Calculations with r2SCAN0 in VASP provide the density and volume per atom of the 7 crystals that contain oxygen compiled below. Mean atomic masses were determined from the formulas and are not computed results.

| crystal | density (g/cm³) | volume per atom (Å³) | mean atomic mass (u) |
|---|---|---|---|
| BeO (rock salt) | 3.56 | 5.84 | 13 |
| La2O3 (P-3m1) | 6.67 | 16.23 | 65 |
| BaSnO3 (cubic perovskite) | 7.30 | 13.83 | 61 |
| BaZrO3 (cubic perovskite) | 6.27 | 14.66 | 55 |
| Ba2ZrSnO6 (Fm-3m) | 6.78 | 14.21 | 58 |
| MgO (rock salt) | 3.69 | 9.07 | 20 |
| BaO (rock salt) | 6.07 | 20.98 | 77 |

For the majority of entries, a larger volume per atom is accompanied by a higher mean atomic mass. The tendency does not hold for BaZrO3 relative to BaSnO3: with 14.66 Å³ against 13.83 Å³, BaZrO3 has the larger volume per atom, but its mean atomic mass of 55 u is lower than that of BaSnO3, 61 u. The smallest volume per atom in the table is that of BeO (5.84 Å³), and the largest volume per atom is that of BaO (20.98 Å³).